**Crystals that contain aluminium: density of states near the Fermi level, formation energy, density and volume per atom**

This table holds density of states near the Fermi level, formation energy, density and volume per atom of 14 crystals that contain aluminium. None of it is measured. I calculated everything with r2SCAN+D3(BJ) in VASP 6.6.1.

```
crystal             DOS within 0.2 eV of the Fermi level (states/eV per atom)  formation energy (eV/atom)  density (g/cm³)  volume per atom (Å³)
AlGa2AsN2 (P3m1)                                                         0.09                     -0.5639             5.27                14.157
Al2In2SbN3 (P3m1)                                                        0.12                     -0.6359             5.68                16.363
Al2TeSe2 (R-3m)                                                          0.13                     -0.7325             4.87                23.143
AlSb2P3 (I-4m2)                                                          0.24                      0.1301             4.06                24.759
BaAl2AuGe (I4mm)                                                         0.28                     -0.6121             6.96                22.001
AlAu (CsCl type)                                                         0.30                     -0.2479            11.77                15.794
AlAu (R-3m)                                                              0.32                     -0.2825            11.32                16.422
NbAlAs2Cl2 (P2/m)                                                        0.36                     -0.5888             4.55                20.723
Al2GeTe4 (R-3m)                                                          0.41                     -0.0823             5.47                27.635
NbAlAs2I2 (P2/m)                                                         0.54                     -0.2718             5.48                26.449
AlPbTe3 (P-31m)                                                          0.60                     -0.1850             6.51                31.453
TaAlSe4 (P-6m2)                                                          0.97                     -0.6591             6.55                22.138
NbAlTe2Se2 (P-6m2)                                                       1.07                     -0.4711             6.15                23.990
La3Al (Cu3Au type)                                                       1.29                     -0.2249             6.09                30.237
```

The density of states near the Fermi level is highest for La3Al, with 1.29 states/eV per atom, and lowest for AlGa2AsN2, with 0.09 states/eV per atom. A larger volume per atom tends to go with a higher density of states near the Fermi level, though not in every case. Al2TeSe2 and AlAu (R-3m) go against this. Al2TeSe2 has the larger volume per atom (23.143 Å³ against 16.422 Å³), yet its density of states near the Fermi level is lower: 0.13 states/eV per atom against 0.32 states/eV per atom. AlSb2P3 and NbAlAs2Cl2 break the tendency too. AlSb2P3 has the larger volume per atom (24.759 Å³ against 20.723 Å³), yet its density of states near the Fermi level is lower (0.24 states/eV per atom against 0.36 states/eV per atom). For BaAl2AuGe and TaAlSe4 the volume per atom is almost equal (22.001 Å³, 22.138 Å³). Their densities of states near the Fermi level differ clearly, 0.28 states/eV per atom and 0.97 states/eV per atom.